# Transverse speed of sound, longitudinal speed of sound and shear modulus across crystals of two elements

Here are 12 crystals of two elements, each with its transverse speed of sound, longitudinal speed of sound and shear modulus as calculated with rev-vdW-DF2 in Quantum ESPRESSO.

| crystal | structure | transverse speed of sound (km/s) | longitudinal speed of sound (km/s) | shear modulus (GPa) |
|---|---|---|---|---|
| AlN | NiAs type | 6.758 | 11.072 | 181.1 |
| BP | wurtzite | 7.395 | 11.322 | 161.9 |
| CO | rock salt | 6.470 | 10.730 | 124.9 |
| AlN | zinc blende | 6.139 | 10.581 | 120.7 |
| WS2 | Pa-3 | 2.732 | 5.386 | 59.9 |
| CdO | rock salt | 2.421 | 4.975 | 46.8 |
| ZnO | P4_2/mnm | 2.424 | 5.628 | 31.5 |
| PbS | NiAs type | 1.871 | 3.471 | 26.1 |
| SnS | NiAs type | 2.067 | 3.965 | 21.5 |
| SnS | Pnma | 2.021 | 3.466 | 20.8 |
| TlI | CsCl type | 1.134 | 2.123 | 9.5 |
| InCl | Cmcm | 1.309 | 2.514 | 7.2 |

On the whole, the shear modulus and the transverse speed of sound rise together, though not in every case. The tendency does not hold for AlN (NiAs type) and BP. With 181.1 GPa, AlN (NiAs type) has a higher shear modulus than BP (161.9 GPa), while its transverse speed of sound, 6.758 km/s, is lower than that of BP (7.395 km/s). The range of shear modulus runs from 7.2 GPa for InCl up to 181.1 GPa for AlN (NiAs type).